Calculated distance to the site's neighbours, change in volume per atom and density of states near the Fermi level of 10 point defects in crystals that contain carbon are collected in the table. All values were obtained with r2SCAN in VASP.

\begin{tabular}{lrrrrr}
\hline
crystal & crystal structure & defect & mean distance to neighbours (Å) & change in volume (\%) & DOS within 0.4 eV of the Fermi level (states/eV per atom) \\
\hline
Hf2Nb2PC2N & I4/mmm & F-doped, cell of 32 atoms & 2.5308 & 1.5 & 0.411 \\
TaNbC2 & P-6m2 & 11.1\% Hf & 2.3295 & 0.7 & 0.663 \\
TaNb3C4 & Pm-3m & W-doped, cell of 32 atoms & 2.2280 & -0.5 & 0.342 \\
Hf5NbC6 & P-3m1 & W-doped, cell of 48 atoms & 2.2366 & -0.4 & 0.188 \\
HfTi2CN2 & P3m1 & 25\% P & 2.5666 & 8.9 & 0.312 \\
Si3GeC2 & Imm2 & 25\% P & 2.2715 & 10.8 & 0.146 \\
Si2GeC & Cm & 5.56\% Ga & 2.1194 & 0.2 & 0.100 \\
Ti2AlC & P6\_3/mmc & 12.5\% Ge & 2.9492 & -0.5 & 0.353 \\
VSiC2 & P3m1 & 12.5\% Bi & 2.3014 & 3.8 & 0.362 \\
Si5C & P-6m2 & 10\% B & 1.6656 & -8.2 & 0.130 \\
\hline
\end{tabular}

Of the crystals in the table, TaNbC2 with 11.1% Hf has the highest density of states near the Fermi level (0.663 states/eV per atom) and Si2GeC with 5.56% Ga the lowest density of states near the Fermi level (0.100 states/eV per atom). Crystals with a higher density of states near the Fermi level tend to have a larger distance to the site's neighbours as well. TaNbC2 with 11.1% Hf departs from this trend. Its density of states near the Fermi level is higher than that of Ti2AlC with 12.5% Ge (0.663 states/eV per atom against 0.353 states/eV per atom), yet its distance to the site's neighbours is smaller (2.3295 Å against 2.9492 Å). The 4 crystals that contain silicon have a mean density of states near the Fermi level of 0.184 states/eV per atom, compared with 0.378 states/eV per atom for the others.